## Calculated minimum direct gap and effective electron mass of crystals of space group I-42d

In this section I turn to 6 crystals of space group I-42d. Their minimum direct gap and effective electron mass, as listed below, come from calculations with TASK that I carried out in VASP. I did not relax the structures with the method used for the properties but beforehand, with r2SCAN. Note that only the mean atomic mass is not calculated here: it is determined by the formula.

| crystal | mean atomic mass (u) | minimum direct gap (eV) | electron mass (mₑ) |
|---|---|---|---|
| Si2BP | 24 | 0.74 | 0.284 |
| LiAlS2 | 25 | 5.15 | 0.431 |
| NaAlS2 | 29 | 5.79 | 0.593 |
| BSi2As | 35 | 0.45 | 0.276 |
| AlAuS2 | 72 | 2.03 | 0.254 |
| Zn2TeSe | 84 | 2.62 | 0.152 |

Looking down the table, I see that the crystals with a larger effective electron mass mostly show a lower mean atomic mass. I note an exception in NaAlS2 and Si2BP. Although NaAlS2 has a larger effective electron mass (0.593 mₑ) than Si2BP (0.284 mₑ), its mean atomic mass of 29 u is higher than the 24 u found for Si2BP.